Calculated band gap and effective electron mass of crystals of 5 elements

The table below lists the band gap and effective electron mass of 7 crystals of 5 elements, as they were calculated with PBEsol in SIESTA. The calculations started from structures that had already been relaxed with r2SCAN. The mean atomic mass was derived from the formula of each crystal rather than from the calculations.

| crystal | structure | band gap (eV) | electron mass (mₑ) | mean atomic mass (u) |
|---|---|---|---|---|
| Cs2AgBiI4Br2 | I4/mmm | 0.9 | 0.225 | 125.0 |
| Ba4Y2ScInSe10 | Cm | 1.5 | 0.452 | 93.1 |
| Mg4Ga2Ag2Se7S | Pm | 1.6 | 0.148 | 64.8 |
| NaLiSc2Hf4O12 | Pm | 4.0 | 1.657 | 51.3 |
| KNaNbBiO6 | F-43m | 0.4 | 0.254 | 46.0 |
| MgSiGeSnN4 | Cm | 0.9 | 0.537 | 37.5 |
| YNbSiGeO8 | I-4m2 | 2.7 | 2.422 | 34.2 |

In most cases, a crystal with a higher mean atomic mass than another had a smaller effective electron mass. One exception was Cs2AgBiI4Br2: its mean atomic mass was higher than that of Mg4Ga2Ag2Se7S (125.0 u against 64.8 u), yet its effective electron mass, 0.225 mₑ, was larger than the 0.148 mₑ of Mg4Ga2Ag2Se7S. The largest effective electron mass in the table was that of YNbSiGeO8, 2.422 mₑ, and the smallest was that of Mg4Ga2Ag2Se7S, 0.148 mₑ.